### Calculated minimum direct gap and ionisation energy of films with (10-10) faces

We report the minimum direct gap and ionisation energy of 9 films with (10-10) faces, calculated at the LAK level with VASP 6.6.1. The structures used here come from relaxations with PBE.

\begin{tabular}{lrrrr}
\hline
crystal & crystal structure & film & minimum direct gap (eV) & ionisation energy (eV) \\
\hline
ZnS(10-10) & wurtzite & 10.0 Å & 3.017 & 6.38 \\
AlN(10-10) & wurtzite & 10.8 Å & 3.201 & 5.87 \\
AlP(10-10) & wurtzite & 10.1 Å & 2.664 & 6.09 \\
InSb(10-10) & wurtzite & 8.1 Å & 1.044 & 4.74 \\
LiMgP(10-10) & P-62m & 22.7 Å & 1.286 & 4.02 \\
Mg3Te2S(10-10) & – & 12 Å, S at the surface & 3.148 & 5.99 \\
Mg3Te2Se(10-10) & – & 12 Å, Se at the surface & 3.223 & 6.14 \\
Na2LiF3(10-10) & P-3m1 & 11.0 Å & 5.918 & 7.15 \\
Pb6SeS5(10-10) & P-3m1 & 7.4 Å & 1.391 & 5.33 \\
\hline
\end{tabular}

With 5.918 eV, the minimum direct gap of Na2LiF3(10-10) is the largest in the set. At the other end, InSb(10-10) has 1.044 eV. The data show a tendency for minimum direct gap to be larger where ionisation energy is higher. This does not hold for ZnS(10-10) and AlN(10-10): ZnS(10-10) has the higher ionisation energy (6.38 eV against 5.87 eV), but its minimum direct gap is smaller (3.017 eV against 3.201 eV).